Table of minimum direct gap, electron affinity and ionisation energy for films with (110) faces

Below are the minimum direct gap, electron affinity and ionisation energy for 6 films with (110) faces. All values come from PBEsol+D3 calculations that I ran in GPAW. The geometries come from an earlier relaxation with r2SCAN.

```json
[
  {"crystal": "Li2SiO3(110)", "crystal structure": "Cmc2_1", "film": "14.0 Å", "minimum direct gap (eV)": 4.4, "electron affinity (eV)": 1.3, "ionisation energy (eV)": 5.70},
  {"crystal": "CaC2(110)", "crystal structure": "I4/mmm", "film": "16.2 Å", "minimum direct gap (eV)": 1.5, "electron affinity (eV)": 3.6, "ionisation energy (eV)": 4.94},
  {"crystal": "GaAgSe2(110)", "crystal structure": "I-42d", "film": "8.4 Å", "minimum direct gap (eV)": 1.5, "electron affinity (eV)": 4.3, "ionisation energy (eV)": 5.71},
  {"crystal": "AlP(110)", "crystal structure": "zinc blende", "film": "13.5 Å", "minimum direct gap (eV)": 1.3, "electron affinity (eV)": 4.6, "ionisation energy (eV)": 5.58},
  {"crystal": "AlSb(110)", "crystal structure": "zinc blende", "film": "13.2 Å", "minimum direct gap (eV)": 1.2, "electron affinity (eV)": 4.2, "ionisation energy (eV)": 4.88},
  {"crystal": "TlBi(110)", "crystal structure": "zinc blende", "film": "4.8 Å", "minimum direct gap (eV)": 0.8, "electron affinity (eV)": 3.7, "ionisation energy (eV)": 4.13}
]
```

- I find the largest minimum direct gap for Li2SiO3(110), 4.4 eV, and the smallest minimum direct gap for TlBi(110), 0.8 eV.
- Sorting the table by ionisation energy puts most crystals in a similar order by minimum direct gap, so a higher ionisation energy usually means a larger minimum direct gap.
- An example against the trend: GaAgSe2(110) has a higher ionisation energy than Li2SiO3(110), 5.71 eV compared with 5.70 eV, and still a smaller minimum direct gap, 1.5 eV compared with 4.4 eV.
- With values of 5.70 eV and 5.71 eV, Li2SiO3(110) and GaAgSe2(110) are almost equal in ionisation energy, yet their minimum direct gap differs clearly: 4.4 eV against 1.5 eV.